# Densities of states near the Fermi level of crystals that contain antimony

We run PBE+D3 calculations in GPAW 26.7.0 on 10 crystals that contain antimony and collect their densities of states near the Fermi level in the table below. The structures we start from come out of an earlier relaxation with PBEsol, not with the method used here. Unlike the other columns, the mean atomic mass follows from the formula rather than from the calculations.

| crystal | structure | mean atomic mass (u) | DOS within 0.2 eV of the Fermi level (states/eV per atom) |
|---|---|---|---|
| In4Sb3As | P3m1 | 112.44 | 0.037 |
| GaBSb2 | P3m1 | 81.01 | 0.078 |
| GaInSbAs | P3m1 | 95.31 | 0.106 |
| Zn3SbP | Pmm2 | 69.77 | 0.169 |
| GaInSbN | P3m1 | 80.08 | 0.209 |
| MgIn2Sb | Cm | 93.93 | 0.319 |
| GaIn2Sb2N | I-4m2 | 92.81 | 0.338 |
| InAu3Sb | P2/m | 165.50 | 0.351 |
| Ga2InSb2As | I-4m2 | 95.45 | 0.380 |
| LiCuSb | P6_3mc | 64.08 | 0.460 |

LiCuSb has the highest density of states near the Fermi level in the table, 0.460 states/eV per atom, and In4Sb3As has the lowest, 0.037 states/eV per atom. We find no clear link between density of states near the Fermi level and mean atomic mass across this table.